We calculate the volume per atom and maximum atomic spin moment of 18 crystals that contain vanadium with PBE+U in VASP 6.6.1, and the table below gives the results. The mean atomic mass does not come from the calculations: it follows from the formula.

| crystal | structure | volume per atom (Å³) | max. spin moment of an atom (μB) | mean atomic mass (u) |
|---|---|---|---|---|
| Na2V2MnO7 | P-42_1m | 16.0 | 4.5 | 26 |
| V2FeF9 | P-3m1 | 15.1 | 4.5 | 27 |
| Li4V3Mn3O12 | F222 | 10.3 | 4.2 | 24 |
| CsV2MnO7 | P2/c | 14.2 | 3.9 | 37 |
| V2Zn2CoO8 | C2/c | 10.6 | 2.7 | 32 |
| KMgVF6 | Imma | 15.8 | 1.9 | 25 |
| V2Cu5O6 | P1 | 11.0 | 1.9 | 40 |
| VGa2Ni3O8 | R-3m | 10.5 | 1.8 | 35 |
| Ba5V4MoO15 | Cmmm | 13.1 | 1.5 | 49 |
| Ba3VRu2O9 | P6_3/mmc | 13.5 | 1.4 | 54 |
| BaSr4V5O15 | P4/mmm | 12.1 | 1.2 | 39 |
| VGaAgO4 | Imma | 12.1 | 1.1 | 42 |
| V4BiO10 | C2/m | 12.8 | 1.1 | 38 |
| LiVGaO4 | C2/c | 10.6 | 1.0 | 27 |
| Li3V6O16 | Pm | 11.6 | 0.9 | 23 |
| V2ZnCuO7 | C2 | 14.1 | 0.6 | 31 |
| K2VF7 | Pmmn | 16.5 | 0.0 | 26 |
| V2Zn3O8 | Cmce | 11.7 | 0.0 | 33 |

Li4V3Mn3O12 gives the smallest volume per atom we find in this table, 10.3 Å³, while K2VF7 gives the largest volume per atom, 16.5 Å³. Sorting by mean atomic mass leaves the volume per atom without a clear pattern.